For 9 films with (001) faces, the table gives the density of states near the Fermi level, work function and surface energy as calculated with PBE in VASP.

```json
[
  {"crystal": "BaSn(001)", "crystal structure": "Cmcm", "film": "7.1 Å", "DOS within 0.2 eV of the Fermi level (states/eV per atom)": 1.04, "work function (eV)": 2.8, "surface energy (J/m²)": 0.5},
  {"crystal": "Fe(001)", "crystal structure": "bcc", "film": "5.7 Å", "DOS within 0.2 eV of the Fermi level (states/eV per atom)": 1.37, "work function (eV)": 4.0, "surface energy (J/m²)": 2.5},
  {"crystal": "Ti(001)", "crystal structure": "fcc", "film": "8.2 Å", "DOS within 0.2 eV of the Fermi level (states/eV per atom)": 1.70, "work function (eV)": 4.0, "surface energy (J/m²)": 1.6},
  {"crystal": "Ga(001)", "crystal structure": "Cmce", "film": "4.6 Å", "DOS within 0.2 eV of the Fermi level (states/eV per atom)": 0.47, "work function (eV)": 4.3, "surface energy (J/m²)": 0.6},
  {"crystal": "Cu4Pt(001)", "crystal structure": "Immm", "film": "13.2 Å", "DOS within 0.2 eV of the Fermi level (states/eV per atom)": 0.41, "work function (eV)": 4.3, "surface energy (J/m²)": 1.6},
  {"crystal": "WSi2(001)", "crystal structure": "I4/mmm", "film": "11.8 Å", "DOS within 0.2 eV of the Fermi level (states/eV per atom)": 0.53, "work function (eV)": 4.5, "surface energy (J/m²)": 2.5},
  {"crystal": "AlPt(001)", "crystal structure": "P2_13", "film": "4.9 Å", "DOS within 0.2 eV of the Fermi level (states/eV per atom)": 0.40, "work function (eV)": 4.7, "surface energy (J/m²)": 1.4},
  {"crystal": "CoNi2Si6(001)", "crystal structure": "Immm", "film": "11.4 Å", "DOS within 0.2 eV of the Fermi level (states/eV per atom)": 0.23, "work function (eV)": 4.8, "surface energy (J/m²)": 1.3},
  {"crystal": "LiNiO2(001)", "crystal structure": "I4_1/amd", "film": "6.3 Å", "DOS within 0.2 eV of the Fermi level (states/eV per atom)": 0.53, "work function (eV)": 5.0, "surface energy (J/m²)": 1.2}
]
```

In this set, the surface energy does not follow the density of states near the Fermi level in any clear way.